# Calculated values of elastic constant C33, bulk modulus and formation energy across crystals of space group P-6m2

The table that follows reports the elastic constant C33, bulk modulus and formation energy of 11 crystals of space group P-6m2, each calculated with r2SCAN in the unnamed plane-wave code.

| crystal | C33 (GPa) | bulk modulus (GPa) | formation energy (eV/atom) |
|---|---|---|---|
| Ag2AuSn | 131.31 | 85.24 | 0.1029 |
| TiGa2Ag | 209.21 | 108.90 | -0.1958 |
| TiAl2Ag | 231.59 | 114.53 | -0.2236 |
| RbSn2AsBr2 | 60.27 | 30.22 | -0.8190 |
| VWN2 | 834.62 | 369.21 | -0.8336 |
| TaNb2P3 | 423.70 | 197.92 | -1.0741 |
| TiNb3C2N2 | 629.95 | 304.85 | -1.0776 |
| HfNb3C2N2 | 634.02 | 301.20 | -1.1034 |
| Ta3VN4 | 872.81 | 350.99 | -1.2990 |
| Zr3MoN4 | 496.06 | 273.39 | -1.4124 |
| ZrHf3N4 | 574.66 | 272.32 | -1.8766 |

The values of the formation energy span from -1.8766 eV/atom, found for ZrHf3N4, to 0.1029 eV/atom, found for Ag2AuSn. In general, the elastic constant C33 is lower where the formation energy is higher, although the trend is not strict. Compare VWN2 with Zr3MoN4. The formation energy is higher for VWN2 (-0.8336 eV/atom against -1.4124 eV/atom), but the elastic constant C33 of VWN2 is higher (834.62 GPa against 496.06 GPa).